We calculated the density of states near the Fermi level, distance to the site's neighbours and substitution energy of 6 point defects in crystals that contain sulfur with PBEsol in VASP and give the results in the table.

```
crystal  crystal structure                            defect  DOS within 0.4 eV of the Fermi level (states/eV per atom)  mean distance to neighbours (Å)  substitution energy (eV)
NbS              NiAs type        Te-doped, cell of 36 atoms                                                      0.617                            2.730                      2.68
GaCuS2                R-3m        Sn-doped, cell of 28 atoms                                                      0.351                            2.638                      0.27
Cu3AsS4              P-43m        Cd-doped, cell of 32 atoms                                                      0.362                            2.498                     -0.10
TaS2                     –  P-doped, sheet, cell of 36 atoms                                                      0.434                            2.458                      1.54
Co9S8                Fm-3m        Cu-doped, cell of 34 atoms                                                      0.493                            2.393                      1.53
NbS2                     –  V-doped, sheet, cell of 36 atoms                                                      0.507                            2.376                      0.57
```

Crystals with a higher density of states near the Fermi level mostly have a higher substitution energy as well, though not in every case. This does not hold for V-doped NbS2 against P-doped TaS2. With 0.507 states/eV per atom its density of states near the Fermi level is higher than the 0.434 states/eV per atom of P-doped TaS2, but its substitution energy is lower: 0.57 eV compared with 1.54 eV. No crystal here has a substitution energy above that of Te-doped NbS, which is 2.68 eV, and none has one below that of Cd-doped Cu3AsS4, which is -0.10 eV. All defects here are neutral. Their energies refer to atoms exchanged with the pure elements.